Using VASP with RPBE, the band gap, effective hole mass and effective electron mass were calculated for 7 crystals of three elements, and the table below presents them side by side.

| crystal | structure | band gap (eV) | hole mass (mₑ) | electron mass (mₑ) |
|---|---|---|---|---|
| NaYS2 | R-3m | 2.5 | 0.612 | 0.618 |
| Ge2N2O | Cmc2_1 | 2.2 | 1.436 | 0.310 |
| RbYS2 | R-3m | 2.5 | 0.625 | 0.629 |
| B2SbAs | R3m | 0.8 | 0.216 | 0.311 |
| Al5InN6 | P31m | 2.9 | 0.669 | 0.275 |
| Sc5InN6 | P2/m | 0.6 | 0.443 | 0.298 |
| Sc2SeO2 | I4/mmm | 1.2 | 0.514 | 3.044 |

A general trend links the two properties, in that a larger effective hole mass usually comes with a larger band gap. A counterexample is provided by Ge2N2O, whose effective hole mass of 1.436 mₑ is larger than the 0.612 mₑ of NaYS2, while its band gap (2.2 eV) is nevertheless smaller than the 2.5 eV of NaYS2. The band gap ranges from 0.6 eV for Sc5InN6 up to 2.9 eV for Al5InN6, so these two crystals mark the smallest and the largest band gap in the table.